Table of band gaps for crystals of space group R-3 that contain oxygen

For 10 crystals of space group R-3 that contain oxygen, the table gives the band gaps as calculated with HSE06@PBE in GPAW 26.7.0. All structures come from a prior relaxation with PBEsol. The mean atomic mass is not a calculated result. It follows from the formula.

```
crystal      band gap (eV)  mean atomic mass (u)
Lu3AlO6              6.418                    65
BaSnO3               4.338                    61
La4Zr2HfO12          6.009                    58
Na2TaNbO6            4.223                    42
GePbB2O6             5.129                    40
MgAg2C2O6            3.204                    33
SrSnB2O6             5.702                    32
CaAl2SnO6            5.830                    31
Al6WO12              4.995                    28
MgSiO3               8.003                    20
```

Of all crystals in the table, MgSiO3 has the largest band gap (8.003 eV) and MgAg2C2O6 the smallest (3.204 eV). Across the table, band gap and mean atomic mass vary without a clear pattern between them.